**Overview of crystals of space group Pa-3 with calculated band gap and volume per atom**

The values in this table come from r2SCAN calculations in the unnamed code and cover the band gap and volume per atom of 9 crystals of space group Pa-3.

<table>
<tr><th>crystal</th><th>band gap (eV)</th><th>volume per atom (Å³)</th></tr>
<tr><td>PtSb2</td><td>0.02</td><td>22.9</td></tr>
<tr><td>FeS2</td><td>0.93</td><td>13.2</td></tr>
<tr><td>ZnSe2</td><td>1.18</td><td>20.9</td></tr>
<tr><td>SnO2</td><td>1.59</td><td>11.1</td></tr>
<tr><td>CdO2</td><td>1.91</td><td>12.5</td></tr>
<tr><td>ZnS2</td><td>1.93</td><td>17.5</td></tr>
<tr><td>ZnO2</td><td>2.93</td><td>9.6</td></tr>
<tr><td>HfO2</td><td>4.47</td><td>11.4</td></tr>
<tr><td>MgO2</td><td>4.65</td><td>9.4</td></tr>
</table>

The table shows a tendency for the volume per atom to decrease as the band gap increases. The tendency does not hold between ZnS2 and SnO2: the band gap is 1.93 eV for ZnS2 and 1.59 eV for SnO2, but the volume per atom is 17.5 Å³ for ZnS2 and 11.1 Å³ for SnO2, so ZnS2 has the larger volume per atom. The band gap ranges from 0.02 eV for PtSb2 to 4.65 eV for MgO2.